Calculated maximum atomic spin moment and gap between filled and empty levels of point defects in crystals that contain germanium

For 10 point defects in crystals that contain germanium, the maximum atomic spin moment and gap between filled and empty levels below were computed with PBEsol using GPAW. The geometries come from an earlier relaxation with r2SCAN.

| crystal | crystal structure | defect | max. spin moment of an atom (μB) | gap between filled and empty levels (eV) |
|---|---|---|---|---|
| Si2GeO6 | C2 | 25% Ga | 0.1 | 0.044 |
| Ge2SnN4 | Cc | 25% Fe | 3.1 | 0.000 |
| Si3Ge3N8 | C2 | Nb-doped, cell of 28 atoms | 0.6 | 0.000 |
| MgGeAs2 | I-42d | Ta-doped, cell of 32 atoms | 0.4 | 0.000 |
| GeTe | R3m | V-doped, cell of 32 atoms | 2.5 | 0.284 |
| ZnGeP2 | I-42d | Zn vacancy, cell of 39 atoms | 0.0 | 0.000 |
| LaYGeO5 | Pc | H interstitial, cell of 33 atoms | 0.1 | 0.514 |
| CdCu2GeS4 | Pmn2_1 | Br-doped, cell of 32 atoms | 0.1 | 0.000 |
| Ge3Sn3N8 | P-6 | C-doped, cell of 28 atoms | 0.3 | 0.380 |
| GeSn3O8 | Immm | P-doped, cell of 24 atoms | 0.3 | 0.041 |

The maximum atomic spin moment is largest for Ge2SnN4 with 25% Fe, at 3.1 μB, and smallest for the Zn vacancy in ZnGeP2, at 0.0 μB. No clear link between gap between filled and empty levels and maximum atomic spin moment appears in these values.